Computed minimum direct gap, effective hole mass and electron affinity, sheets that contain germanium

This table holds the minimum direct gap, effective hole mass and electron affinity of 6 sheets that contain germanium, calculated with r2SCAN+D3(BJ) in VASP.

```
crystal,form,minimum direct gap (eV),hole mass (mₑ),electron affinity (eV)
GeAsSe,2 layers,2.1,1.243,3.79
TiGeTe6,single layer,0.6,0.141,4.35
GeSn3S8,single layer,1.6,0.432,5.40
GeP,single layer,2.2,1.387,3.92
GeAs,single layer,1.9,0.386,3.68
Ge3Sb2O9,2 layers,4.2,1.959,1.97
```

As a rule in this table, a larger minimum direct gap goes together with a larger effective hole mass. One pair that does not fit is GeAs (minimum direct gap 1.9 eV, effective hole mass 0.386 mₑ) and GeSn3S8 (minimum direct gap 1.6 eV, effective hole mass 0.432 mₑ). The minimum direct gap of GeAs is larger, and still its effective hole mass is smaller. Of all entries, Ge3Sb2O9 comes out with the largest minimum direct gap (4.2 eV). The smallest minimum direct gap is that of TiGeTe6, at 0.6 eV.